Calculated density and density of states near the Fermi level of crystals that contain nitrogen

This table contains 17 crystals that contain nitrogen and their density and density of states near the Fermi level, each calculated with r2SCAN in VASP.

<table>
<tr><th>crystal</th><th>structure</th><th>density (g/cm³)</th><th>DOS within 0.2 eV of the Fermi level (states/eV per atom)</th></tr>
<tr><td>B2SbN</td><td>P3m1</td><td>5.39</td><td>0.21</td></tr>
<tr><td>Ga3InSbN3</td><td>Cm</td><td>5.42</td><td>0.17</td></tr>
<tr><td>Ga4PN3</td><td>P3m1</td><td>5.46</td><td>0.05</td></tr>
<tr><td>In2SbN</td><td>P-4m2</td><td>6.32</td><td>0.41</td></tr>
<tr><td>TiNb2CN2</td><td>P3m1</td><td>7.19</td><td>0.43</td></tr>
<tr><td>TiMoN2</td><td>P-3m1</td><td>7.26</td><td>0.33</td></tr>
<tr><td>Hf2Ti4CN</td><td>P-3m1</td><td>7.92</td><td>0.74</td></tr>
<tr><td>Zr2HfTiN2</td><td>Amm2</td><td>8.07</td><td>0.45</td></tr>
<tr><td>Zr4HfCN4</td><td>R3m</td><td>8.34</td><td>0.32</td></tr>
<tr><td>NbMoN2</td><td>P3m1</td><td>8.64</td><td>0.31</td></tr>
<tr><td>VPbNO2</td><td>P4/mmm</td><td>8.72</td><td>0.27</td></tr>
<tr><td>HfTiMo2N2</td><td>Pm</td><td>9.70</td><td>0.43</td></tr>
<tr><td>ZrHf2TiN4</td><td>C2/m</td><td>10.20</td><td>0.36</td></tr>
<tr><td>TaNb2CN2</td><td>I4mm</td><td>10.26</td><td>0.40</td></tr>
<tr><td>ZrTiTa2N4</td><td>Pmm2</td><td>10.77</td><td>0.34</td></tr>
<tr><td>Hf4NbC3N2</td><td>Imm2</td><td>12.20</td><td>0.25</td></tr>
<tr><td>Hf5NO4</td><td>R-3m</td><td>13.73</td><td>0.34</td></tr>
</table>

The density of states near the Fermi level ranges from 0.05 states/eV per atom for Ga4PN3 to 0.74 states/eV per atom for Hf2Ti4CN. Within this set, the density of states near the Fermi level does not follow the density in any clear way. Although Hf2Ti4CN and Zr2HfTiN2 differ little in density, with 7.92 g/cm³ and 8.07 g/cm³, the density of states near the Fermi level is 0.74 states/eV per atom for Hf2Ti4CN and 0.45 states/eV per atom for Zr2HfTiN2. For the 7 crystals that contain titanium, the mean density of states near the Fermi level is 0.44 states/eV per atom. For the remaining crystals it is 0.27 states/eV per atom.